This table holds 13 films with (001) faces. Each row gives the density of states near the Fermi level and work function, calculated with LDA in GPAW 26.7.0. All structures are first relaxed with PBE. Only then do we compute the values.

```
crystal	crystal structure	film	DOS within 0.2 eV of the Fermi level (states/eV per atom)	work function (eV)
Hf2Cd(001)	I4/mmm	6.9 Å	2.05	4.35
Pt(001)	fcc	9.9 Å	1.88	6.08
Cu2Ru3(001)	–	10 Å, Cu at the surface	1.35	4.72
ScAg2(001)	I4/mmm	9.0 Å	0.96	4.77
TiSi2(001)	Fddd	6.4 Å	0.94	4.03
HfVGe(001)	I4/mmm	7.2 Å	0.75	3.51
NaIn(001)	Fd-3m	5.6 Å	0.64	3.27
VO2(001)	–	7 Å, V at the surface	0.54	5.20
Zr2HfN3(001)	I4/mmm	6.9 Å	0.35	2.51
NbPS(001)	Immm	12.0 Å	0.33	5.43
Hf2TiCN2(001)	I4/mmm	20.6 Å	0.28	2.85
Ag(001)	fcc	10.4 Å	0.26	4.70
HfC(001)	rock salt	16.3 Å	0.13	4.52
```

In this table the density of states near the Fermi level and the work function show no clear relation. At the top of the density of states near the Fermi level scale stands Hf2Cd(001), with 2.05 states/eV per atom. At the bottom stands HfC(001), with 0.13 states/eV per atom.